**Crystals of space group P-3m1: degree of spin polarisation near the Fermi level and density of states near the Fermi level**

Here are 6 crystals of space group P-3m1, each with its degree of spin polarisation near the Fermi level and density of states near the Fermi level. The numbers come from calculations with PBEsol, run in PySCF 2.15.1.

\begin{tabular}{lrr}
\hline
crystal & degree of spin polarisation (\%) & DOS within 0.2 eV of the Fermi level (states/eV per atom) \\
\hline
Pr2TeO2 & 93.9 & 2.1 \\
Dy2CF2 & 91.3 & 1.9 \\
EuAl2Si2 & 34.9 & 0.3 \\
EuZn2Sb2 & 38.7 & 0.1 \\
Nd2Se3 & 93.3 & 3.1 \\
Pr2SeO2 & 100.0 & 2.7 \\
\hline
\end{tabular}

As a rule, the density of states near the Fermi level is higher where the degree of spin polarisation near the Fermi level is higher. The tendency does not hold for Pr2TeO2 and Nd2Se3. Of the two, Pr2TeO2 has the higher degree of spin polarisation near the Fermi level, at 93.9 % compared with 93.3 %. But its density of states near the Fermi level of 2.1 states/eV per atom is lower than the 3.1 states/eV per atom of Nd2Se3. At the top of the density of states near the Fermi level scale sits Nd2Se3, with 3.1 states/eV per atom. At the bottom sits EuZn2Sb2, with 0.1 states/eV per atom.